## Band gaps of crystals that contain magnesium

Using PBE in GPAW, we computed the band gaps of 8 crystals that contain magnesium. The table summarizes what came out. Structural relaxation was done separately, with PBEsol, ahead of the calculations reported here. The mean atomic mass in the table is not a calculated result. It follows directly from the formula.

| crystal | mean atomic mass (u) | band gap (eV) |
|---|---|---|
| MgSiO3 (Pnma) | 20.08 | 5.84 |
| MgTiO3 (R-3) | 24.03 | 3.65 |
| Mg2SiSnN4 (Aem2) | 31.43 | 1.50 |
| MgNiO2 (R-3m) | 28.75 | 1.26 |
| MgIn2Pb (P6_3/mmc) | 115.29 | 0.00 |
| MgAl3 (Cmmm) | 26.31 | 0.00 |
| MgZnP2C2 (Pmm2) | 29.28 | 0.00 |
| MgGaN (P4/nmm) | 36.01 | 0.00 |

Sorting by mean atomic mass and by band gap gives broadly opposite orders, since crystals with a higher mean atomic mass tend to have a smaller band gap. Mg2SiSnN4 and MgAl3 go against this tendency. The mean atomic mass of Mg2SiSnN4 (31.43 u) is higher than that of MgAl3 (26.31 u), yet its band gap (1.50 eV) is larger than the band gap of MgAl3 (0.00 eV). Splitting the table by whether the crystals contain oxygen gives a mean band gap of 3.58 eV for those 3 crystals and 0.30 eV for the rest.